Films that contain cobalt: calculated mean nearest-neighbour distance and surface energy

The mean nearest-neighbour distance and surface energy given below for 20 films that contain cobalt come from calculations with PBEsol in GPAW.

<table>
<tr><th>crystal</th><th>crystal structure</th><th>film</th><th>mean nearest-neighbour distance (Å)</th><th>surface energy (J/m²)</th></tr>
<tr><td>Co2AsI(11-20)</td><td>P-6m2</td><td>5.4 Å</td><td>2.33</td><td>0.643</td></tr>
<tr><td>SrCo2As2(101)</td><td>I4/mmm</td><td>7.4 Å</td><td>2.43</td><td>1.036</td></tr>
<tr><td>CoCu2(111)</td><td>fluorite</td><td>15.6 Å</td><td>2.33</td><td>1.208</td></tr>
<tr><td>ScCoTe(110)</td><td>half-Heusler</td><td>8.4 Å</td><td>2.47</td><td>1.391</td></tr>
<tr><td>CoGe(001)</td><td>P2_13</td><td>9.2 Å</td><td>2.34</td><td>1.601</td></tr>
<tr><td>TiAlCoCu(110)</td><td>Pmm2</td><td>8.7 Å</td><td>2.41</td><td>1.695</td></tr>
<tr><td>TiCo2Sn(110)</td><td>Heusler</td><td>8.5 Å</td><td>2.45</td><td>1.821</td></tr>
<tr><td>Co2NiGe(110)</td><td>Heusler</td><td>4.0 Å</td><td>2.39</td><td>1.948</td></tr>
<tr><td>CoCu(10-10)</td><td>NiAs type</td><td>6.4 Å</td><td>2.41</td><td>2.062</td></tr>
<tr><td>AlCoO3(11-20)</td><td>R-3</td><td>4.8 Å</td><td>1.81</td><td>2.066</td></tr>
<tr><td>Mn2Co2SiGe(11-20)</td><td>P-6m2</td><td>4.0 Å</td><td>2.43</td><td>2.103</td></tr>
<tr><td>Al2CoPt(010)</td><td>Pmc2_1</td><td>20.6 Å</td><td>2.43</td><td>2.174</td></tr>
<tr><td>FeCoNi(100)</td><td>C2/m</td><td>18.1 Å</td><td>2.45</td><td>2.327</td></tr>
<tr><td>Fe3Co2Ni(110)</td><td>P4/mmm</td><td>8.0 Å</td><td>2.38</td><td>2.373</td></tr>
<tr><td>AlCo(110)</td><td>CsCl type</td><td>12.0 Å</td><td>2.42</td><td>2.400</td></tr>
<tr><td>CoPt(110)</td><td>P4/mmm</td><td>3.8 Å</td><td>2.47</td><td>2.513</td></tr>
<tr><td>HfCo2Si2(100)</td><td>I4/mmm</td><td>3.7 Å</td><td>2.31</td><td>2.612</td></tr>
<tr><td>FeCo(010)</td><td>Cmmm</td><td>8.0 Å</td><td>2.39</td><td>2.639</td></tr>
<tr><td>Al2CoNi(001)</td><td>P2_1</td><td>13.7 Å</td><td>2.37</td><td>2.726</td></tr>
<tr><td>FeCoB2(010)</td><td>Pmc2_1</td><td>11.7 Å</td><td>1.93</td><td>3.502</td></tr>
</table>

Sorting the crystals by surface energy gives no clear ordering of the mean nearest-neighbour distance.